### Computed mean nearest-neighbour distance, ionisation energy and electron affinity of films with (110) faces

Calculations with vdW-DF-cx in SIESTA 5.4.2 give the mean nearest-neighbour distance, ionisation energy and electron affinity of 6 films with (110) faces. The table collects the results.

| crystal | crystal structure | film | mean nearest-neighbour distance (Å) | ionisation energy (eV) | electron affinity (eV) |
|---|---|---|---|---|---|
| Ag3Au2Cl5(110) | – | 10 Å, Au at the surface | 2.724 | 5.63 | 5.566 |
| CaZnTe2(110) | – | 9 Å, Zn at the surface | 2.860 | 5.41 | 5.376 |
| ZnSnP2(110) | I-42d | 4.0 Å | 2.401 | 5.30 | 4.176 |
| GaBi(110) | zinc blende | 4.5 Å | 2.753 | 4.24 | 3.573 |
| LiAlF4(110) | P-43m | 8.8 Å | 1.743 | 9.44 | 2.878 |
| Li2O(110) | antifluorite | 13.1 Å | 2.002 | 4.74 | 1.127 |

On the whole, the mean nearest-neighbour distance is larger where the electron affinity is larger. This is a tendency, not a law. Compare Ag3Au2Cl5(110) and CaZnTe2(110). The electron affinity of Ag3Au2Cl5(110) is larger, at 5.566 eV against 5.376 eV. Yet its mean nearest-neighbour distance is smaller: 2.724 Å against 2.860 Å. Of all entries, Ag3Au2Cl5(110) has the largest electron affinity (5.566 eV). At the other end stands Li2O(110), with 1.127 eV.